Computed band gaps of crystals of two elements

Here you will find calculated values of the band gaps for 8 crystals of two elements. The calculations were done with WC in PySCF 2.15.1. Structural relaxation was done beforehand with PBE+D3(BJ), and the values here were calculated on those structures. Please keep in mind that the mean atomic mass follows from the formula alone and did not come out of the calculations.

| crystal | band gap (eV) | mean atomic mass (u) |
|---|---|---|
| WSe2 (P6_3/mmc) | 0.81 | 114 |
| MoS2 (R3m) | 0.73 | 53 |
| MoSe2 (P6_3/mmc) | 0.70 | 85 |
| MoSe2 (R3m) | 0.70 | 85 |
| HfSe2 (CdI2 type) | 0.31 | 112 |
| TaS2 (P6_3/mmc) | 0.00 | 82 |
| TaS2 (R-3m) | 0.00 | 82 |
| ZrTe2 (CdI2 type) | 0.00 | 115 |

In this table, the band gap and the mean atomic mass show no clear relation to each other. The band gaps from WC usually come out smaller than measured band gaps.